For 15 films that contain tellurium, the electron affinity, band gap and surface energy given below were calculated with PBE, using VASP.

```
crystal              crystal structure    film  electron affinity (eV)  band gap (eV)  surface energy (J/m²)
Zn5Te3Se2(11-20)                   R3m   4.3 Å                   3.228          2.329                  0.175
Y2Te2O(11-20)                    P-6m2   8.0 Å                   3.384          0.888                  0.222
Cd5Te4Se(010)                      R3m   4.6 Å                   3.567          1.913                  0.160
La2ZnP2Te(11-20)                 P-6m2   4.6 Å                   3.573          1.233                  0.488
Mg2BeCd2Te5(11-20)                 R3m   6.8 Å                   3.620          1.869                  0.232
LiGaTe2(110)                     I-42d   4.5 Å                   3.742          2.120                  0.241
Zn3TeSeS(11-20)                   P3m1   8.2 Å                   3.768          1.776                  0.214
Zn2Hg3Te3Se2(11-20)                R3m   4.5 Å                   3.833          1.528                  0.077
Ge2SnTeSe2(11-20)                 P3m1   8.3 Å                   4.045          0.793                  0.188
MgTe(10-10)                     P6_422  14.2 Å                   4.054          1.638                  0.324
GeTe(11-20)                        R3m  16.9 Å                   4.095          0.660                  0.250
CsLiTeO4(100)                      I-4   9.1 Å                   4.122          2.636                  0.238
HgTe(10-10)                     P3_121   9.6 Å                   4.176          0.591                  0.282
CdHgTeSe(11-20)                    R3m   9.1 Å                   4.365          0.946                  0.146
AgInTe2(11-20)                     R3m   9.3 Å                   4.437          0.569                  0.163
```

The values show no systematic dependence of the surface energy on the band gap. Averaged over the 6 crystals that contain selenium, the surface energy is 0.160 J/m². Over the other crystals it is 0.271 J/m².